## Table of density and volume per atom for crystals that contain arsenic

This table gives calculated density and volume per atom for 12 crystals that contain arsenic. The method is LDA, and the program is CP2K 2026.2. The mean atomic mass in the table follows from the formula alone and needs no calculation.

| crystal | structure | density (g/cm³) | mean atomic mass (u) | volume per atom (Å³) |
|---|---|---|---|---|
| GaIn2Sb2As | I-4m2 | 5.76 | 103.0 | 29.67 |
| CdSnAs2 | R3m | 5.77 | 95.2 | 27.42 |
| Ga3In3SbAs5 | Cm | 5.63 | 87.5 | 25.81 |
| AlGaSbAs | Pm | 4.84 | 73.3 | 25.15 |
| Al2Ga3InAs6 | P3m1 | 4.95 | 69.0 | 23.11 |
| AlGa4InAs6 | Cm | 5.22 | 72.5 | 23.06 |
| GaAlAs2 | I-42d | 4.60 | 61.6 | 22.27 |
| Ga3AlAs4 | P-43m | 5.00 | 67.0 | 22.23 |
| Al3Ga5As5P3 | P3m1 | 4.37 | 56.1 | 21.32 |
| Al2In2As3N | Amm2 | 5.14 | 65.3 | 21.11 |
| CaGaAsO | P6_3mc | 4.59 | 50.2 | 18.15 |
| Al2AsN | P3m1 | 3.82 | 35.7 | 15.51 |

- Crystals with a higher mean atomic mass mostly have a higher density as well.
- AlGaSbAs and Al2In2As3N go against the tendency. With 73.3 u against 65.3 u, the mean atomic mass of AlGaSbAs is higher, while its density, 4.84 g/cm³, is lower than that of Al2In2As3N, 5.14 g/cm³.
- Although AlGaSbAs has the heavier atoms, it is the less dense of the two. Its atoms take up more room, 25.15 Å³ against 21.11 Å³ for Al2In2As3N, and that is the reason.
- Among the 8 crystals that contain aluminium, the mean density is 4.74 g/cm³. The other crystals give a mean of 5.44 g/cm³.

Not all of these crystals are necessarily accessible. Calculations like these cannot decide that, and some structures exist only on paper.